Calculated density of states near the Fermi level, formation energy, volume per atom and density for crystals that contain bismuth

Using VASP and r2SCAN, I worked out the density of states near the Fermi level, formation energy, volume per atom and density of 9 crystals that contain bismuth. The results are gathered in the table.

| crystal | DOS within 0.2 eV of the Fermi level (states/eV per atom) | formation energy (eV/atom) | volume per atom (Å³) | density (g/cm³) |
|---|---|---|---|---|
| ZnInBiTe (R3m) | 0.0 | -0.252 | 33.7 | 6.4 |
| ScBi2S4I (P4/mmm) | 0.1 | -0.758 | 33.6 | 4.4 |
| SrBi2Se6 (P-31m) | 0.5 | -0.480 | 31.8 | 5.7 |
| NaBiTe2 (P4/mmm) | 0.2 | -0.521 | 31.7 | 6.4 |
| Mg2Bi (I4/mmm) | 0.4 | -0.008 | 25.5 | 5.6 |
| In2Pd3Bi2 (C2/m) | 0.4 | -0.364 | 22.1 | 10.4 |
| Cu2SnBi (P-6m2) | 0.4 | 0.086 | 20.1 | 9.4 |
| K2TaBiO6 (P4/mmm) | 0.2 | -2.080 | 13.6 | 6.9 |
| NiBiO3 (Imma) | 0.2 | -1.157 | 11.2 | 9.4 |

As a rule of thumb, the volume per atom and the density pull in opposite directions here: where the volume per atom is larger, the density tends to be lower. The tendency does not hold for ZnInBiTe compared with Mg2Bi. Although the volume per atom of ZnInBiTe is larger (33.7 Å³ against 25.5 Å³), its density, 6.4 g/cm³, is higher than the 5.6 g/cm³ of Mg2Bi.

I find the comparison between ZnInBiTe and Mg2Bi instructive. ZnInBiTe packs its atoms less tightly, but each weighs 129.2 u on average, against 85.9 u for Mg2Bi. Since density is the mean atomic mass divided by the volume per atom, that heavier mass is what makes ZnInBiTe the denser crystal. ZnInBiTe has the largest volume per atom here (33.7 Å³), while NiBiO3 sits at the other end with 11.2 Å³.

Whether each of these crystals can be made is not something these calculations reveal, and some of them are known only on paper.